# Crystals that contain bismuth and their minimum optical phonon frequency, formation energy, maximum zone-centre phonon frequency without LO shift and density

Calculations with MACE at the MACE-MPA-0 level have now been completed for 8 crystals that contain bismuth, and the table gives their minimum optical phonon frequency, formation energy, maximum zone-centre phonon frequency without LO shift and density.

```
crystal             min. optical phonon at Γ (cm⁻¹)  formation energy (eV/atom)  max. phonon at Γ, no LO shift (cm⁻¹)  density (g/cm³)
KTi2BiSe6 (P4/mmm)                           −66.99                     −0.7472                                 231.2            5.314
AlBi3O6 (Imm2)                              −130.37                     −1.6818                                 615.4            8.293
Na2TaBiO6 (P4/mmm)                          −122.84                     −1.9572                                 782.6            6.468
In2CdGeBi4 (I-42m)                            19.70                      0.0965                                 160.2            6.907
Ba2ZnBiAs (Ima2)                              38.44                     −0.8142                                 155.7            5.926
Ta2Bi3N3O4 (I-4m2)                          −182.23                     −1.0128                                 539.4           10.786
Ba4BiPSe (I4mm)                              −62.33                     −0.9946                                 197.5            4.616
La3TiBi2O9 (Cmmm)                           −232.36                     −2.3382                                 630.4            7.295
```

The highest density in the table belongs to Ta2Bi3N3O4, at 10.786 g/cm³, and the lowest to Ba4BiPSe, at 4.616 g/cm³. As a rule, a higher minimum optical phonon frequency goes along with a lower density in this table. For In2CdGeBi4 and KTi2BiSe6, things go the other way: In2CdGeBi4 leads in minimum optical phonon frequency with 19.70 cm⁻¹ against −66.99 cm⁻¹, but its density is higher, at 6.907 g/cm³ compared with 5.314 g/cm³.

In the phonon table, negative frequencies stand for imaginary ones. Where they appear, the structure is not stable in this form.